Calculated Poisson's ratio, longitudinal speed of sound and minimum optical phonon frequency of crystals of 5 elements

The table lists the Poisson's ratio, longitudinal speed of sound and minimum optical phonon frequency of 8 crystals of 5 elements, as calculated with MACE-MPA-0 in MACE.

| crystal | structure | Poisson's ratio | longitudinal speed of sound (km/s) | min. optical phonon at Γ (cm⁻¹) |
|---|---|---|---|---|
| KBaHfNbO6 | F-43m | 0.25 | 6.77 | 114.15 |
| ZnCdGePbO6 | R3 | 0.37 | 4.99 | 92.71 |
| YTaNbInO8 | P2 | 0.35 | 5.54 | 91.28 |
| Ca4AlGa3Si4H4 | P3m1 | 0.23 | 5.95 | 84.63 |
| TaNbWAsP2 | Cm | 0.28 | 6.17 | 78.51 |
| Al2Ga3InAs3N3 | P31m | 0.30 | 4.92 | 77.42 |
| NaLiLa2Hf4O12 | P1 | 0.26 | 5.80 | 66.93 |
| MgCu2SiSe3S | Cm | 0.34 | 4.60 | 65.86 |

Where the Poisson's ratio is higher, the longitudinal speed of sound is, as a rule, lower. Against this trend, the longitudinal speed of sound of ZnCdGePbO6 (4.99 km/s) is higher than that of MgCu2SiSe3S (4.60 km/s), even though the Poisson's ratio of ZnCdGePbO6 (0.37) is higher than that of MgCu2SiSe3S (0.34). YTaNbInO8 and Al2Ga3InAs3N3 also depart from the tendency. Although a higher Poisson's ratio is found for YTaNbInO8 (0.35 against 0.30), its longitudinal speed of sound is higher, with 5.54 km/s against 4.92 km/s for Al2Ga3InAs3N3.